Calculated mean nearest-neighbour distance and maximum zone-centre phonon frequency without LO shift for crystals that contain lanthanum

For 12 crystals that contain lanthanum, mean nearest-neighbour distance and maximum zone-centre phonon frequency without LO shift were calculated with PET-OMat-S using UPET. The results are tabulated below.

\begin{tabular}{lrr}
\hline
crystal & mean nearest-neighbour distance (Å) & max. phonon at Γ, no LO shift (cm⁻¹) \\
\hline
La2ScRuO6 (P4/mmm) & 2.17 & 745.17 \\
LaAl2FeO6 (I-42m) & 1.98 & 744.81 \\
LaYSc8Ga2N12 (C2/m) & 2.23 & 714.53 \\
La2ScTiO6 (P4/mmm) & 2.15 & 707.04 \\
La2MnSnO6 (C2/m) & 2.15 & 608.16 \\
La2Mn2N3Cl3 (P-6m2) & 2.29 & 557.24 \\
LiLaVAs2 (Pmmm) & 2.71 & 441.04 \\
LaFeBiO (P4/nmm) & 2.53 & 437.36 \\
La2FeCoSi2 (P-4m2) & 2.57 & 374.44 \\
LaGdPt4 (F-43m) & 2.91 & 202.07 \\
LaSe (rock salt) & 3.05 & 175.31 \\
Ca3LaPb8 (P-4m2) & 3.18 & 125.00 \\
\hline
\end{tabular}

Of the crystals listed, La2ScRuO6 has the highest maximum zone-centre phonon frequency without LO shift (745.17 cm⁻¹) and Ca3LaPb8 the lowest maximum zone-centre phonon frequency without LO shift (125.00 cm⁻¹). Crystals with a larger mean nearest-neighbour distance mostly have a lower maximum zone-centre phonon frequency without LO shift. Against this tendency, LaYSc8Ga2N12 has a larger mean nearest-neighbour distance than La2MnSnO6 (2.23 Å against 2.15 Å) and still a higher maximum zone-centre phonon frequency without LO shift (714.53 cm⁻¹ against 608.16 cm⁻¹). Separating the 3 crystals that contain scandium gives a mean maximum zone-centre phonon frequency without LO shift of 722.25 cm⁻¹ for them and 407.27 cm⁻¹ for the rest.